### Computed formation energy, density and mean nearest-neighbour distance for crystals that contain yttrium

Calculations with r2SCAN, carried out in GPAW 26.7.0, provided the formation energy, density and mean nearest-neighbour distance of the 12 crystals that contain yttrium given in the table. Unlike the other columns, the mean atomic mass is not obtained from the calculations but from the formula of each crystal.

```
crystal     structure  formation energy (eV/atom)  density (g/cm³)  mean atomic mass (u)  mean nearest-neighbour distance (Å)
YOs2         P6_3/mmc                     −0.3481           14.594                   156                                2.763
YTaSi2         Pmc2_1                     −0.5575            7.588                    82                                2.582
Y3AlC           Pm-3m                     −0.5825            4.361                    61                                2.644
Y3Sc3FeSbP         Pm                     −0.6642            4.950                    68                                2.805
Y2MgAu2Sn        P3m1                     −0.7576            8.351                   119                                2.850
YGaN2           P-4m2                     −0.9518            5.263                    47                                2.080
Y3InPN3        P4/mmm                     −1.1553            5.723                    57                                2.456
YVSe4        I4_1/amd                     −1.2093            4.540                    76                                2.370
YScAlN3          P3m1                     −1.6852            4.925                    34                                2.220
YAs         rock salt                     −1.8467            5.514                    82                                2.911
LuYAl2O6        Fm-3m                     −3.4328            6.917                    41                                1.990
KYHf2O6          Amm2                     −3.4658            6.982                    58                                2.136
```

With 2.911 Å, YAs has the largest mean nearest-neighbour distance of all crystals in the table, whereas the mean nearest-neighbour distance of LuYAl2O6 is smallest, at 1.990 Å. Where the mean atomic mass is higher, the mean nearest-neighbour distance is mostly larger too. Counter to this tendency, the mean nearest-neighbour distance of YOs2 (2.763 Å) is smaller than that of YAs (2.911 Å), even though the mean atomic mass of YOs2 is higher (156 u vs 82 u).